# Table of bulk modulus, elastic constant C11, shear modulus and Fermi velocity for crystals of space group F-43m

The table below lists the bulk modulus, elastic constant C11, shear modulus and Fermi velocity of 8 crystals of space group F-43m, all of which I calculated with PBEsol in GPAW.

| crystal | bulk modulus (GPa) | C11 (GPa) | shear modulus (GPa) | mean Fermi velocity (×10⁵ m/s) |
|---|---|---|---|---|
| TiAlCuPt | 179.11 | 196 | 45 | 2.664 |
| Li2AuGe | 71.47 | 90 | 35 | 9.746 |
| Li2MgCd | 32.85 | 41 | 17 | 9.387 |
| Li2ZnIr | 95.10 | 110 | 35 | 6.061 |
| Li2InCu | 54.13 | 71 | 28 | 10.022 |
| TaNbW2 | 257.64 | 397 | 80 | 7.131 |
| Li2AlPt | 90.08 | 116 | 40 | 8.622 |
| LiAgPtSn | 115.03 | 117 | 20 | 10.399 |

The shear modulus and the Fermi velocity mostly move in opposite directions: when the shear modulus is higher, the Fermi velocity is usually lower. I noticed at least one case that does not fit. With 28 GPa, the shear modulus of Li2InCu is higher than the 17 GPa of Li2MgCd, but the Fermi velocity of Li2InCu is higher, at 10.022 ×10⁵ m/s against 9.387 ×10⁵ m/s. At the top of the range for Fermi velocity is LiAgPtSn with 10.399 ×10⁵ m/s, and at the bottom is TiAlCuPt with 2.664 ×10⁵ m/s.